### Maximum shift of a host atom, maximum gap near the Fermi level and defect formation energy for a set of point defects in crystals that contain germanium

For 10 point defects in crystals that contain germanium, the maximum shift of a host atom, maximum gap near the Fermi level and defect formation energy were calculated with PBEsol using GPAW. The results are given in the table.

| crystal | crystal structure | defect | max. shift of a host atom (Å) | max. gap near the Fermi level (eV) | defect formation energy (eV) |
|---|---|---|---|---|---|
| Ge3Sn3TeSe5 | P3m1 | Ge-on-Sn antisite (site 2 of 3), cell of 36 atoms | 0.1 | 0.221 | 0.362 |
| SiGe | Pmma | Ge-on-Si antisite, −1.2% biaxial strain in the (100) plane, cell of 32 atoms | 0.0 | 0.259 | −0.014 |
| SiGe5 | P3m1 | Si-on-Ge antisite (site 2 of 5), cell of 24 atoms | 0.0 | 0.297 | −0.108 |
| Si3Ge | Amm2 | Si vacancy (next to 1 Ge and 3 Si), +0.75% biaxial strain in the (11-20) plane, cell of 31 atoms | 0.7 | 0.353 | 2.523 |
| GeTe | R3m | Ge vacancy, +1% biaxial strain in the (0001) plane, cell of 31 atoms | 0.1 | 0.388 | 0.539 |
| GeSnO4 | Cmmm | Sn-on-Ge antisite, cell of 24 atoms | 0.1 | 1.314 | 0.061 |
| GeS2 | I-42d | S vacancy, cell of 29 atoms | 0.5 | 1.773 | 0.804 |
| GeO2 | P3_221 | O interstitial, cell of 28 atoms | 0.5 | 2.264 | 4.197 |
| Si3Ge3N8 | P3 | H interstitial, cell of 29 atoms | 0.4 | 2.576 | 2.211 |
| SiGe3N4O2 | P1 | O vacancy (next to 2 Ge), cell of 29 atoms | 0.3 | 2.886 | 3.169 |

- The defect formation energy ranges from −0.108 eV for the Si-on-Ge antisite in SiGe5 to 4.197 eV for the O interstitial in GeO2.
- A larger maximum shift of a host atom is mostly accompanied by a higher defect formation energy in this table.
- One deviation concerns the S vacancy in GeS2 and the O vacancy in SiGe3N4O2: with 0.5 Å against 0.3 Å, the S vacancy in GeS2 has the larger maximum shift of a host atom, yet its defect formation energy, 0.804 eV, is lower than the 3.169 eV of the O vacancy in SiGe3N4O2.

The defects are treated as neutral. Defect energies are given with respect to exchange of atoms with the pure elements.